Here we give calculated transverse speed of sound and maximum zone-centre phonon frequency without LO shift for 14 crystals of space group P-4m2. All values come from PET-OMat-S runs in UPET.

| crystal | transverse speed of sound (km/s) | max. phonon at Γ, no LO shift (cm⁻¹) |
|---|---|---|
| GeSn4C3 | 2.608 | 542.5 |
| GaInSb2 | 1.990 | 191.2 |
| MnCo2Ni4Ru | 3.012 | 265.8 |
| TaW7 | 2.531 | 254.5 |
| MnFeNi3Pt3 | 2.491 | 245.9 |
| Ni2SbBr | 1.440 | 256.1 |
| FeNi3CuPt3 | 2.323 | 251.5 |
| MnFeNi3Pd3 | 2.696 | 251.1 |
| TiPt2Mo5 | 2.431 | 311.7 |
| GaBP2 | 4.514 | 662.7 |
| MnFeCo3Ni3 | 3.065 | 280.5 |
| Si3Sn | 3.459 | 445.9 |
| Si11Sn | 4.416 | 493.4 |
| Li2VS2 | 2.559 | 409.8 |

Broadly, a higher transverse speed of sound goes with a higher maximum zone-centre phonon frequency without LO shift in this set. Despite a transverse speed of sound of 2.696 km/s, higher than the 2.431 km/s of TiPt2Mo5, MnFeNi3Pd3 has a maximum zone-centre phonon frequency without LO shift of 251.1 cm⁻¹, which is lower than the 311.7 cm⁻¹ of TiPt2Mo5. Taken as a group, the 3 crystals that contain tin have a mean transverse speed of sound of 3.494 km/s, while the others have one of 2.641 km/s.